## Computed mean nearest-neighbour distance and surface energy of films with (100) faces that contain molybdenum

The following table summarizes calculated mean nearest-neighbour distance and surface energy for 6 films with (100) faces that contain molybdenum. The calculations employed PBEsol as implemented in the unnamed plane-wave code.

```
crystal       crystal structure    film  mean nearest-neighbour distance (Å)  surface energy (J/m²)
WMo(100)                   C2/m   8.9 Å                               2.6527                    3.3
TaWMo(100)                 I4mm   9.5 Å                               2.6495                    4.0
TiMo6(100)                 C2/m   8.9 Å                               2.5510                    3.3
TaMo2(100)                 Fmmm   4.8 Å                               2.5153                    3.6
Ti4MoN5(100)               C2/m  12.9 Å                               2.0142                    2.9
TiMoN(100)                 Imma   8.3 Å                               2.0103                    2.2
```

- Of all entries, WMo(100) shows the largest mean nearest-neighbour distance, 2.6527 Å, whereas the mean nearest-neighbour distance of TiMoN(100), 2.0103 Å, is the smallest.
- Crystals with a larger mean nearest-neighbour distance tend to have a higher surface energy.
- One departure from the trend concerns WMo(100) and TaMo2(100): the mean nearest-neighbour distance of WMo(100) is larger (2.6527 Å versus 2.5153 Å), yet its surface energy (3.3 J/m²) is lower than that of TaMo2(100) (3.6 J/m²).